The table gives longitudinal speed of sound, elastic constant C12 and elastic constant C44 for 10 crystals that contain arsenic, calculated with SevenNet-l3i5 in SevenNet.

| crystal | structure | longitudinal speed of sound (km/s) | C12 (GPa) | C44 (GPa) |
|---|---|---|---|---|
| In6As5P | P3m1 | 3.93 | 35 | 20.69 |
| GaNi5As | P4/mmm | 5.24 | 125 | 72.96 |
| TaAs | I4_1md | 4.88 | 185 | 72.47 |
| NaBeAs | P6_3/mmc | 4.94 | 42 | 11.02 |
| LiZnAs | half-Heusler | 4.53 | 36 | 35.49 |
| NiAs3 | Im-3 | 4.73 | 64 | 26.48 |
| NbAs | I4_1md | 5.92 | 169 | 73.73 |
| Ga2InAs2P | P3m1 | 4.44 | 37 | 26.68 |
| MgSnAs2 | R3m | 3.77 | 38 | 10.77 |
| Ga4InAs5 | I-4m2 | 4.30 | 31 | 33.78 |

Longitudinal speed of sound ranges from 3.77 km/s for MgSnAs2 to 5.92 km/s for NbAs. Crystals with a higher elastic constant C12 mostly have a higher longitudinal speed of sound as well. The tendency fails for TaAs and GaNi5As: elastic constant C12 185 GPa against 125 GPa, longitudinal speed of sound 4.88 km/s against 5.24 km/s. The crystal with the higher elastic constant C12, TaAs, has the lower longitudinal speed of sound. For the 3 crystals that contain indium, the longitudinal speed of sound averages 4.22 km/s. The remaining crystals average 4.86 km/s.